## Computed maximum gap near the Fermi level and distance to the site's neighbours for point defects in crystals that contain selenium

Calculations with PBEsol in VASP gave the maximum gap near the Fermi level and distance to the site's neighbours listed here for 14 point defects in crystals that contain selenium.

\begin{tabular}{lrrrr}
\hline
crystal & crystal structure & defect & max. gap near the Fermi level (eV) & mean distance to neighbours (Å) \\
\hline
MgSe & wurtzite & 4.17\% S & 2.542 & 2.468 \\
Al2CdSe4 & I-4 & Mg-doped, cell of 35 atoms & 1.980 & 2.565 \\
PtSe2 & – & S-doped, sheet, cell of 36 atoms & 1.410 & 2.391 \\
Na2Li2TeSe & R3m & 25\% Zn & 0.996 & 3.101 \\
Zn6Te5Se & P31m & 5.56\% In & 0.928 & 2.812 \\
Mg3Se2S & P-3m1 & 8.33\% Al & 0.784 & 2.653 \\
Sb2Te2Se & – & 7.14\% As, sheet & 0.741 & 2.945 \\
GeSb2Te3Se & – & Br-doped, sheet, cell of 28 atoms & 0.695 & 2.893 \\
Cd6SeS5 & Cm & 10\% As & 0.619 & 2.582 \\
Sb2Se3 & – & 16.7\% As, sheet & 0.579 & 2.689 \\
CdSe2 & Pa-3 & P-doped, cell of 24 atoms & 0.519 & 2.270 \\
ZnCdTeSe & R3m & Ag-doped, cell of 28 atoms & 0.468 & 2.671 \\
Cd2SeS & P3m1 & Al-doped, cell of 36 atoms & 0.353 & 2.343 \\
Cd4Te3Se & R3m & 6.25\% In & 0.244 & 2.803 \\
\hline
\end{tabular}

Across the table, the distance to the site's neighbours gave no clear indication of the maximum gap near the Fermi level. Taken as a group, the 6 crystals that contain tellurium averaged 2.871 Å in distance to the site's neighbours, the remaining ones 2.495 Å.